**Calculated mean nearest-neighbour distance and Grüneisen parameter of crystals of the Cu3Au type**

For each of 11 crystals of the Cu3Au type, the workflow calculated the mean nearest-neighbour distance and Grüneisen parameter with PBEsol, using VASP. The results are collected in the following table.

```
crystal  mean nearest-neighbour distance (Å)  Grüneisen parameter at 300 K
NbZn3                                 2.7421                          1.64
Ag3Au                                 2.8672                          2.56
Pd3Rh                                 2.7220                          2.27
LiAg3                                 2.8238                          1.96
YPd3                                  2.8691                          2.14
LuTl3                                 3.2835                          2.20
Pd3Sn                                 2.8102                          2.56
Ag3Pb                                 3.0061                          2.97
NiW3                                  2.7319                          2.09
Cu3Sn                                 2.6956                          2.59
CaAg3                                 3.0355                          2.99
```

Of the crystals in the table, LuTl3 has the largest mean nearest-neighbour distance, at 3.2835 Å, and Cu3Sn the smallest mean nearest-neighbour distance, at 2.6956 Å. Within this set of crystals, the Grüneisen parameter does not depend on the mean nearest-neighbour distance in any evident manner.